## Computed volume per atom and formation energy across crystals of two elements

The following values of volume per atom and formation energy were calculated for 15 crystals of two elements with LDA, using SIESTA 5.4.2.

| crystal | structure | volume per atom (Å³) | formation energy (eV/atom) |
|---|---|---|---|
| Te8Se | C2 | 31.093 | -0.01 |
| InSe | Pnnm | 24.903 | -0.52 |
| LiBi | R-3m | 23.097 | -0.37 |
| ReTe2 | Pa-3 | 22.607 | 0.31 |
| WS2 | CdI2 type | 16.719 | -0.81 |
| Au5W3 | Im-3m | 16.280 | 0.69 |
| NiAs2 | Pnnm | 15.847 | -0.25 |
| AgMo | Cmmm | 15.405 | 0.44 |
| Al4Rh | R-3m | 14.971 | -0.32 |
| NiMo3 | Pm-3n | 13.861 | 0.02 |
| TiCu | R-3m | 13.242 | 0.10 |
| V13Cu3 | P4/mmm | 12.362 | 0.08 |
| WN | wurtzite | 11.406 | -0.64 |
| ZrO2 | Pca2_1 | 11.033 | -4.02 |
| NiO2 | fluorite | 8.142 | -0.69 |

The volume per atom and the formation energy show no clear relation in this table. At 31.093 Å³, the volume per atom of Te8Se is the largest in the set. That of NiO2, 8.142 Å³, is the smallest.